### Bulk modulus, volume per atom, minimum optical phonon frequency and density in crystals of space group Pm

I ran MACE-MPA-0 calculations in MACE for 20 crystals of space group Pm, and the table collects the resulting bulk modulus, volume per atom, minimum optical phonon frequency and density.

```
crystal       bulk modulus (GPa)  volume per atom (Å³)  min. optical phonon at Γ (cm⁻¹)  density (g/cm³)
Co2Pd5Pt                     178                 14.50                            75.77           12.101
TaPt7Si8                     190                 15.38                            35.29           11.952
PdPtIr2Si4                   194                 14.77                            61.86           11.216
Ni3Pd2Pt3Si4                 184                 13.44                            50.73           11.190
MnCo2Pd5                     154                 14.40                            65.57           10.161
NiPd3Pt4Si8                  169                 14.69                            47.77            9.772
Co3Ni3Pd2                    191                 12.22                            78.84            9.608
Hf3MoSi4                     161                 16.33                            85.49            9.453
NiCu2Sn                      126                 13.84                            86.60            9.135
PdPtRu2Si4                   177                 14.41                            87.08            8.872
TiCoPt2Si4                   164                 14.47                            75.32            8.740
CoRu3Si2Ge2                  182                 13.96                           106.26            8.381
NiPd3Si2Ge2                  129                 14.88                            85.97            8.080
MnFe2NiB4                    219                  7.85                           143.92            7.105
Ni3RuSi4                     170                 12.62                           128.31            6.404
Sc2AlGa3N6                   205                 10.20                            63.76            5.562
ZrTi2NbSi4                   156                 15.75                           128.08            5.170
Cd8Te3Se2S3                   41                 30.87                            26.96            5.165
Al2GaInSb4                    48                 31.35                            40.97            4.804
MgMnCd2S4                     54                 24.41                            39.36            3.677
```

If I sort the table by bulk modulus, MnFe2NiB4 comes out on top at 219 GPa and Cd8Te3Se2S3 at the bottom at 41 GPa. As a rule of thumb, the volume per atom and the bulk modulus pull in opposite directions here: where the volume per atom is larger, the bulk modulus tends to be lower. TaPt7Si8 and NiCu2Sn break the pattern. With 15.38 Å³, TaPt7Si8 has the larger volume per atom (against 13.84 Å³ for NiCu2Sn), while its bulk modulus of 190 GPa is higher than the 126 GPa of NiCu2Sn.